For 7 crystals of space group C2/m, the volume per atom and refractive index were obtained from PBEsol calculations in VASP and are collected in the following table. Unlike the other columns, the mean atomic mass is determined by the composition alone and was not calculated.

| crystal | volume per atom (Å³) | mean atomic mass (u) | long-wavelength refractive index |
|---|---|---|---|
| Li2CO3 | 8.87 | 12 | 1.64 |
| NaLi3C2O6 | 10.35 | 14 | 1.57 |
| Sc2AlIn3N6 | 11.45 | 45 | 2.97 |
| ScAl5N6 | 8.82 | 22 | 2.47 |
| SrC2 | 18.79 | 37 | 1.93 |
| Sr2HfSnO6 | 13.35 | 57 | 2.07 |
| Mg2GeSnO6 | 10.04 | 34 | 2.02 |

The smallest volume per atom is obtained for ScAl5N6, with 8.82 Å³, and the largest for SrC2, with 18.79 Å³. A higher mean atomic mass is generally accompanied by a larger volume per atom, although the trend is not strict. Contrary to this tendency, Sc2AlIn3N6 has a higher mean atomic mass than SrC2 (45 u against 37 u), while its volume per atom is smaller (11.45 Å³ against 18.79 Å³).